### Calculated minimum optical phonon frequency, maximum zone-centre phonon frequency without LO shift, mean nearest-neighbour distance and density of states near the Fermi level of crystals that contain titanium

The table lists the minimum optical phonon frequency, maximum zone-centre phonon frequency without LO shift, mean nearest-neighbour distance and density of states near the Fermi level of 12 crystals that contain titanium. All values were calculated with WC in SIESTA 5.4.2.

| crystal | min. optical phonon at Γ (cm⁻¹) | max. phonon at Γ, no LO shift (cm⁻¹) | mean nearest-neighbour distance (Å) | DOS within 0.2 eV of the Fermi level (states/eV per atom) |
|---|---|---|---|---|
| TiCu3 (Fm-3m) | 179.38 | 279.8 | 2.523 | 0.717 |
| BaTiSe3 (P4mm) | -30.46 | 259.9 | 2.657 | 0.253 |
| TiVCN (P4/mmm) | 253.03 | 652.5 | 2.083 | 0.506 |
| TiAl3 (Cu3Au type) | 261.64 | 355.3 | 2.800 | 0.583 |
| Ti2SnC (P6_3/mmc) | 70.24 | 626.2 | 2.333 | 0.458 |
| TiIn (P4/mmm) | 170.37 | 238.9 | 2.972 | 0.838 |
| Ti2CdPb (Pmmm) | 71.45 | 230.1 | 2.933 | 0.831 |
| TiZn3 (Cu3Au type) | 176.55 | 280.1 | 2.715 | 0.755 |
| TiCuO2 (R-3m) | 116.74 | 681.6 | 1.910 | 0.560 |
| TiGa (P4/mmm) | 193.11 | 264.8 | 2.783 | 0.705 |
| TiAl (P4/mmm) | 267.79 | 313.1 | 2.802 | 0.925 |
| TiH (P4_2/mmc) | 205.97 | 1463.3 | 1.850 | 0.571 |

There is a clear tendency here. Where the mean nearest-neighbour distance is larger, the density of states near the Fermi level is usually higher too. Compare BaTiSe3 and TiH. The mean nearest-neighbour distance is 2.657 Å for BaTiSe3 and 1.850 Å for TiH, so BaTiSe3 has the larger mean nearest-neighbour distance. Still, its density of states near the Fermi level of 0.253 states/eV per atom is lower than the 0.571 states/eV per atom of TiH. If a frequency below is negative, it is imaginary. In that case the structure is not stable in the form shown.